Crystals that contain selenium: effective electron mass, volume per atom and Poisson's ratio

The table below lists the effective electron mass, volume per atom and Poisson's ratio of 7 crystals that contain selenium, all calculated with PBEsol in VASP.

| crystal | structure | electron mass (mₑ) | volume per atom (Å³) | Poisson's ratio |
|---|---|---|---|---|
| OsSnSe | Pmn2_1 | 0.67 | 19.384 | 0.24 |
| Al2Se2S | Cm | 0.38 | 23.400 | 0.24 |
| K2SeBr6 | Fm-3m | 0.31 | 30.798 | 0.29 |
| Zn4Te2SeS | Amm2 | 0.10 | 24.256 | 0.30 |
| MgZn5Se6 | P3m1 | 0.10 | 22.998 | 0.32 |
| Cd2TeSe | Pmn2_1 | 0.05 | 31.102 | 0.36 |
| Mg3CdSe2S2 | Cmm2 | 0.20 | 24.783 | 0.36 |

Looking down the columns, crystals with a larger effective electron mass usually show a lower Poisson's ratio. Mg3CdSe2S2 and Zn4Te2SeS go against the trend. The effective electron mass is larger for Mg3CdSe2S2 (0.20 mₑ versus 0.10 mₑ), but the Poisson's ratio of Mg3CdSe2S2 (0.36) is higher than that of Zn4Te2SeS (0.30).